This table shows the Young's modulus, lattice thermal conductivity at 300 K, Debye temperature and Poisson's ratio of 7 crystals that contain gallium. None of the values is measured: all were calculated in UPET with PET-OMAD-S.

```json
[
  {"crystal": "AgGaS2", "structure": "I-42d", "Young's modulus (GPa)": 55.58, "lattice thermal conductivity at 300 K (W/(m K))": 2, "elastic Debye temperature (K)": 251, "Poisson's ratio": 0.365},
  {"crystal": "GaInN2", "structure": "R3m", "Young's modulus (GPa)": 176.59, "lattice thermal conductivity at 300 K (W/(m K))": 64, "elastic Debye temperature (K)": 450, "Poisson's ratio": 0.301},
  {"crystal": "Ga2Ru", "structure": "Fddd", "Young's modulus (GPa)": 215.14, "lattice thermal conductivity at 300 K (W/(m K))": 6, "elastic Debye temperature (K)": 408, "Poisson's ratio": 0.283},
  {"crystal": "AlGa2InP4", "structure": "P-4m2", "Young's modulus (GPa)": 97.91, "lattice thermal conductivity at 300 K (W/(m K))": 29, "elastic Debye temperature (K)": 373, "Poisson's ratio": 0.283},
  {"crystal": "GaAlSb2", "structure": "P3m1", "Young's modulus (GPa)": 66.89, "lattice thermal conductivity at 300 K (W/(m K))": 26, "elastic Debye temperature (K)": 251, "Poisson's ratio": 0.271},
  {"crystal": "GaAlN2", "structure": "P-4m2", "Young's modulus (GPa)": 269.11, "lattice thermal conductivity at 300 K (W/(m K))": 130, "elastic Debye temperature (K)": 708, "Poisson's ratio": 0.262},
  {"crystal": "Ga5SbAs4", "structure": "Imm2", "Young's modulus (GPa)": 90.42, "lattice thermal conductivity at 300 K (W/(m K))": 18, "elastic Debye temperature (K)": 298, "Poisson's ratio": 0.248}
]
```

Among the crystals in the table, GaAlN2 has the highest lattice thermal conductivity at 300 K (130 W/(m K)), and AgGaS2 has the lowest lattice thermal conductivity at 300 K (2 W/(m K)). If we compare the lattice thermal conductivity at 300 K with the Debye temperature, we see a general tendency for a higher lattice thermal conductivity at 300 K to come with a higher Debye temperature. The tendency is not without exceptions. Compare GaAlSb2 with Ga2Ru: the lattice thermal conductivity at 300 K of GaAlSb2, 26 W/(m K), is higher than the 6 W/(m K) of Ga2Ru, and yet the Debye temperature of GaAlSb2, 251 K, is lower than that of Ga2Ru, 408 K.